This table contains Poisson's ratio, longitudinal speed of sound and Debye temperature of 11 crystals that contain molybdenum, computed at the PET-OMat-S level with UPET 0.3.1.

| crystal | Poisson's ratio | longitudinal speed of sound (km/s) | elastic Debye temperature (K) |
|---|---|---|---|
| TaAgIrMo (Pmm2) | 0.384 | 4.4 | 256 |
| Ta3Mo2 (I4/mmm) | 0.380 | 4.5 | 258 |
| CoNiMo6 (Pm-3) | 0.331 | 6.0 | 415 |
| RhIrWMo (Pmmm) | 0.277 | 5.6 | 420 |
| HfWMo2N2 (P4mm) | 0.288 | 6.0 | 466 |
| MoSiGe (Cmmm) | 0.184 | 7.0 | 584 |
| MoB (I4_1/amd) | 0.263 | 7.8 | 669 |
| V2Mo2Si7Ge (Cm) | 0.196 | 7.9 | 674 |
| Li12WMoN8 (P-4m2) | 0.158 | 7.0 | 683 |
| ZrCr2MoN4 (P3m1) | 0.231 | 7.7 | 702 |
| NbMoN2 (P3m1) | 0.248 | 8.2 | 715 |

The Debye temperature is highest for NbMoN2 and lowest for TaAgIrMo, with values of 715 K and 256 K respectively. Crystals with a higher Debye temperature mostly have a higher longitudinal speed of sound as well. An exception is seen for Li12WMoN8 and MoB: Li12WMoN8 has the higher Debye temperature of the two (683 K against 669 K), yet its longitudinal speed of sound is lower (7.0 km/s against 7.8 km/s). A second departure is seen between ZrCr2MoN4 and V2Mo2Si7Ge. The Debye temperature is higher for ZrCr2MoN4 (702 K) than for V2Mo2Si7Ge (674 K), whereas the longitudinal speed of sound is lower for ZrCr2MoN4 (7.7 km/s) than for V2Mo2Si7Ge (7.9 km/s). The 4 crystals that contain nitrogen have a mean Debye temperature of 642 K, against 468 K for the remaining crystals.